Below are band gap and electron affinity of 6 films that contain aluminium. All values were calculated with optB86b-vdW using VASP. Structures were relaxed beforehand with r2SCAN.

\begin{tabular}{lrrrr}
\hline
crystal & crystal structure & film & band gap (eV) & electron affinity (eV) \\
\hline
AlN(10-10) & wurtzite & 13.6 Å & 2.684 & 3.10 \\
AlGaPN(11-20) & P3m1 & 3.5 Å & 2.458 & 3.22 \\
GaAlN2(11-20) & R3m & 9.4 Å & 2.016 & 3.79 \\
AlInP2(100) & P-4m2 & 18.0 Å & 1.093 & 4.33 \\
AlGa2As3(11-20) & P3m1 & 10.0 Å & 0.801 & 4.38 \\
Al2BAsP2(100) & I-4m2 & 7.3 Å & 0.170 & 4.87 \\
\hline
\end{tabular}

Of all entries, AlN(10-10) reaches the largest band gap (2.684 eV), while Al2BAsP2(100) has the smallest (0.170 eV). The order by band gap is the exact reverse of the order by electron affinity. For the remaining entries the mean band gap is 0.688 eV, against 2.386 eV for the 3 that contain nitrogen.